**Films with (110) faces that contain nickel, surface energy and mean nearest-neighbour distance**

This entry collects surface energy and mean nearest-neighbour distance of 8 films with (110) faces that contain nickel. We calculated everything with SevenNet-l3i5, using SevenNet.

```
crystal,crystal structure,film,surface energy (J/m²),mean nearest-neighbour distance (Å)
Al2NiRh(110),P4/mmm,4.1 Å,1.5,2.435
NiSn(110),Pnma,9.6 Å,1.0,2.570
TiNi2W(110),P4/mmm,7.5 Å,1.9,2.531
FeNi2Pt(110),Pmmm,4.2 Å,1.6,2.374
CoNi(110),P4/mmm,5.1 Å,2.5,2.387
Al2NiPt(110),P4/mmm,4.2 Å,1.3,2.428
Al2NiRu(110),P4/mmm,8.4 Å,1.8,2.492
TiAlNi2(110),Heusler,4.1 Å,1.4,2.368
```

Of all crystals in the table, CoNi(110) has the highest surface energy (2.5 J/m²) and NiSn(110) the lowest surface energy (1.0 J/m²). There is no obvious pattern linking mean nearest-neighbour distance to surface energy among these crystals.